### Elastic constant C12, lattice parameter a and density across crystals of space group I-42m that contain sulfur

Here are 6 crystals of space group I-42m that contain sulfur with their elastic constant C12, lattice parameter a and density. These values come from PBEsol calculations run in the unnamed code.

```
crystal	C12 (GPa)	a (Å)	density (g/cm³)
Cu2PS4	33	5.3102	3.7
Be2InCuS4	65	5.1124	3.9
Be2AlCuS4	69	5.0194	3.1
Be2GaCuS4	69	5.0445	3.6
TiCdCu2S4	77	5.4372	4.4
Sc2CuAgS4	77	5.7113	3.7
```

The highest density in the table belongs to TiCdCu2S4 (4.4 g/cm³). The lowest belongs to Be2AlCuS4 (3.1 g/cm³). On the whole, density and lattice parameter a rise together here. Where the density is higher, the lattice parameter a is usually larger as well. Be2InCuS4 and Sc2CuAgS4 go against the trend. The density is higher for Be2InCuS4 (3.9 g/cm³ versus 3.7 g/cm³), but the lattice parameter a of Be2InCuS4 (5.1124 Å) is smaller than that of Sc2CuAgS4 (5.7113 Å). Take Be2AlCuS4 3.1 g/cm³, Be2GaCuS4 3.6 g/cm³, Be2InCuS4 3.9 g/cm³. Only one element changes, moving down the periodic table, and the density goes up at each step. Averaged over the 3 crystals that contain beryllium, the density comes to 3.5 g/cm³, compared with 3.9 g/cm³ for the remaining ones.

Keep in mind that calculations like these do not tell you whether all of these crystals can be made. Some of them exist only on paper.